Calculated volume per atom and density of crystals that contain phosphorus

For 8 crystals that contain phosphorus, the volume per atom and density were calculated with PET-MAD-S 1.6, using UPET. The results are collected in the following table. Unlike the other columns, the mean atomic mass was not calculated but taken from the chemical formula.

```
crystal            volume per atom (Å³)  mean atomic mass (u)  density (g/cm³)
Li3PO4 (Pmn2_1)                     9.6                 14.47            2.515
Al5In3P8 (P3m1)                    22.4                 45.45            3.365
AlGa3AsP3 (P3m1)                   20.9                 50.50            4.003
GaInSbP (R3m)                      27.4                 84.32            5.118
Ga4Sb2AsP (P-42m)                  25.0                 78.54            5.206
GaIn3P4 (Pm-3m)                    19.8                 67.26            5.631
PtSn3P2 (P1)                       23.0                102.19            7.367
Pb4P (I4/mmm)                      28.9                171.95            9.871
```

Where the mean atomic mass was higher, the volume per atom was mostly larger too. One exception was GaIn3P4: its mean atomic mass was higher than that of Al5In3P8 (67.26 u against 45.45 u), yet its volume per atom, 19.8 Å³, was smaller than the 22.4 Å³ of Al5In3P8. The volume per atom ranged from 9.6 Å³ for Li3PO4 to 28.9 Å³ for Pb4P.

Whether every one of these crystals could be made was not settled by such calculations. Some were known only on paper.